For 13 point defects in crystals that contain germanium, UPET calculations at the PET-OMat-S level give the defect formation energy and outward shift of the neighbours shown below.

```
crystal    crystal structure                                              defect  defect formation energy (eV)  mean outward shift of neighbours (Å)
GeBiSbTe4                  –  Te vacancy (next to 3 Ge), sheet, cell of 27 atoms                          1.23                                  0.35
Mg2GeSnO6                 R3                        Ge vacancy, cell of 39 atoms                         10.58                                  0.23
GeSn2Te2S               P3m1                 Te-on-Ge antisite, cell of 24 atoms                          0.99                                  0.14
Si2GeN4               P2_1/m          Si vacancy (site 2 of 2), cell of 27 atoms                         11.23                                  0.12
ScAuGe                P6_3mc                 Sc-on-Ge antisite, cell of 36 atoms                          1.75                                  0.04
LiPd2Ge              Heusler                 Ge-on-Pd antisite, cell of 32 atoms                          1.25                                  0.03
Ti2SiGe                 Pmmm   Si-on-Ti antisite (site 2 of 2), cell of 32 atoms                          1.65                                  0.01
Si3Ge                   P3m1                 Si-on-Ge antisite, cell of 36 atoms                         -0.09                                 -0.04
SiGe                      Cm   Si-on-Ge antisite (site 1 of 6), cell of 36 atoms                          0.23                                 -0.04
AlGaGeO5                  Pc   Ge-on-Ga antisite (6-fold site), cell of 32 atoms                          1.92                                 -0.05
MgGeSeS                  R3m                         S vacancy, cell of 27 atoms                          2.75                                 -0.09
Si3Ge3SnC               Pmm2                 Si-on-Sn antisite, cell of 32 atoms                         -0.52                                 -0.18
Ge3Sn                    R3m                        Sn vacancy, cell of 27 atoms                          1.99                                 -0.49
```

The outward shift of the neighbours does not follow the defect formation energy in any clear way.

Neutral defects only. The energies assume atoms are exchanged with the pure elements.